**Crystals that contain silver: bulk modulus, Debye temperature and density of states near the Fermi level**

Using PBEsol as implemented in GPAW, the bulk modulus, Debye temperature and density of states near the Fermi level were calculated for 10 crystals that contain silver. The results are shown below. The mean atomic mass is taken from the formula, not computed in the calculations.

| crystal | structure | mean atomic mass (u) | bulk modulus (GPa) | elastic Debye temperature (K) | DOS within 0.2 eV of the Fermi level (states/eV per atom) |
|---|---|---|---|---|---|
| Li3Ag | P6_3/mmc | 32.2 | 27.3 | 270 | 0.4 |
| Al2CuAg | P-6m2 | 56.3 | 114.4 | 351 | 0.3 |
| Na2AgSn | F-43m | 68.1 | 37.3 | 212 | 0.4 |
| BeAg2PbS4 | I-42m | 70.0 | 66.7 | 214 | 0.4 |
| ZnAg | R-3m | 86.6 | 111.5 | 243 | 0.3 |
| MgAg3 | Cu3Au type | 87.0 | 97.2 | 255 | 0.3 |
| LiLaAg2 | P4/mmm | 90.4 | 48.1 | 194 | 0.6 |
| AgRh3 | P4/mmm | 104.2 | 221.5 | 405 | 1.0 |
| AgPd3 | Cmmm | 106.8 | 180.8 | 303 | 1.2 |
| AgPt3 | Cu3Au type | 173.3 | 237.7 | 268 | 0.9 |

- On the whole, a higher bulk modulus goes with a higher mean atomic mass in this table.
- Check Al2CuAg and LiLaAg2 for yourself. Al2CuAg has the higher bulk modulus (114.4 GPa, against 48.1 GPa for LiLaAg2), yet its mean atomic mass (56.3 u) is lower than that of LiLaAg2 (90.4 u).
- Of the crystals in the table, AgPt3 has the highest bulk modulus, 237.7 GPa, and Li3Ag the lowest, 27.3 GPa.